**Films that contain germanium: calculated minimum direct gap, ionisation energy and electron affinity**

We calculated minimum direct gap, ionisation energy and electron affinity for 6 films that contain germanium. The method was PBE, and the program was PySCF. The geometries used here were relaxed with PBEsol first.

| crystal | crystal structure | film | minimum direct gap (eV) | ionisation energy (eV) | electron affinity (eV) |
|---|---|---|---|---|---|
| GeTe(11-20) | R3m | 4.2 Å | 0.7 | 4.409 | 3.9 |
| Ge2SnTe3(010) | Cm | 8.5 Å | 0.6 | 4.557 | 4.0 |
| GeSnTeSe(11-20) | R3m | 8.4 Å | 0.8 | 4.620 | 4.0 |
| GeSnPCl(11-20) | R3m | 5.9 Å | 0.6 | 4.775 | 4.4 |
| TaGe2Sb(11-20) | R3m | 3.7 Å | 0.6 | 4.786 | 4.3 |
| SnGeSiC(11-20) | P3m1 | 3.7 Å | 0.7 | 4.853 | 4.1 |

- Crystals with a larger electron affinity mostly have a higher ionisation energy as well.
- One exception involves GeSnPCl(11-20) and SnGeSiC(11-20). Of the two, GeSnPCl(11-20) has the larger electron affinity, 4.4 eV to 4.1 eV. Its ionisation energy, at 4.775 eV, is lower than the 4.853 eV of SnGeSiC(11-20).
- GeSnPCl(11-20) has the largest electron affinity in the table, at 4.4 eV. GeTe(11-20) has the smallest, at 3.9 eV.
- The 3 crystals that contain tellurium have a mean electron affinity of 4.0 eV. The others average 4.3 eV.